On the density and mean nearest-neighbour distance of crystals that contain gold

Using CP2K with PBE+D3(BJ), we computed density and mean nearest-neighbour distance for 13 crystals that contain gold. The values follow.

| crystal | density (g/cm³) | mean nearest-neighbour distance (Å) |
|---|---|---|
| InAu (CsCl type) | 12.66 | 2.98 |
| AuPb4 (Ccce) | 11.75 | 2.97 |
| AgAu2Bi (F-43m) | 14.64 | 2.97 |
| AgAu (P4/mmm) | 14.94 | 2.85 |
| AuBiBr4 (Cmmm) | 6.15 | 2.82 |
| CuAuSn2 (Pnnm) | 9.82 | 2.69 |
| AgAuTe (Fddd) | 9.13 | 2.69 |
| AlAuPbAs2 (Pmmm) | 7.03 | 2.69 |
| LiAu (CsCl type) | 12.07 | 2.63 |
| AgAuSe (Fddd) | 9.50 | 2.57 |
| AgAuS (Fddd) | 9.03 | 2.43 |
| AlAuBr2Cl2 (Cm) | 4.88 | 2.37 |
| KAuF4 (I4/mcm) | 4.83 | 2.09 |

Of all entries, InAu has the largest mean nearest-neighbour distance, at 2.98 Å, and KAuF4 the smallest, at 2.09 Å. Crystals whose density is higher tend to have a larger mean nearest-neighbour distance as well. An exception: LiAu has the higher density (12.07 g/cm³ against 6.15 g/cm³ for AuBiBr4) but a smaller mean nearest-neighbour distance (2.63 Å against 2.82 Å). Compared with AlAuPbAs2, AgAuSe too has a higher density (9.50 g/cm³ to 7.03 g/cm³) and yet a smaller mean nearest-neighbour distance (2.57 Å to 2.69 Å). In the series AgAuS 2.43 Å, AgAuSe 2.57 Å, AgAuTe 2.69 Å, the mean nearest-neighbour distance increases with each step down the group.